## Point defects in crystals that contain manganese and their maximum atomic spin moment and density of states near the Fermi level

We calculated the maximum atomic spin moment and density of states near the Fermi level of 10 point defects in crystals that contain manganese with LDA, using CP2K, and the results are listed below. We did not relax the structures with the same method. They had already been relaxed with PBEsol.

| crystal | crystal structure | defect | max. spin moment of an atom (μB) | DOS within 0.4 eV of the Fermi level (states/eV per atom) |
|---|---|---|---|---|
| Mn3Te2Se | P-3m1 | Mn vacancy (next to 3 Se and 3 Te), cell of 23 atoms | 4.45 | 0.59 |
| Mn2SO | R-3m | Mn vacancy, cell of 27 atoms | 4.24 | 0.52 |
| MnNiSb | half-Heusler | Pb-doped, cell of 24 atoms | 3.88 | 0.31 |
| Mn2Cu2SbAs | P4mm | As-on-Sb antisite, cell of 24 atoms | 3.75 | 0.40 |
| Mn2CoNiSb2 | R3m | Bi-doped, cell of 24 atoms | 3.74 | 0.44 |
| Mg2MnB6 | C2/m | H interstitial, cell of 28 atoms | 2.78 | 0.28 |
| MnO2 | P4_2/mnm | O interstitial, cell of 25 atoms | 2.52 | 0.34 |
| MnAlGe | P4/nmm | Mn vacancy, cell of 23 atoms | 2.45 | 0.48 |
| MnB2 | P6/mmm | B vacancy, cell of 23 atoms | 2.30 | 0.32 |
| Mn3AlN | Pm-3m | 25% C | 1.23 | 0.78 |

Knowing the maximum atomic spin moment of one of these crystals tells you little about its density of states near the Fermi level. The highest density of states near the Fermi level in the table belongs to Mn3AlN with 25% C (0.78 states/eV per atom). The lowest density of states near the Fermi level belongs to the H interstitial in Mg2MnB6 (0.28 states/eV per atom).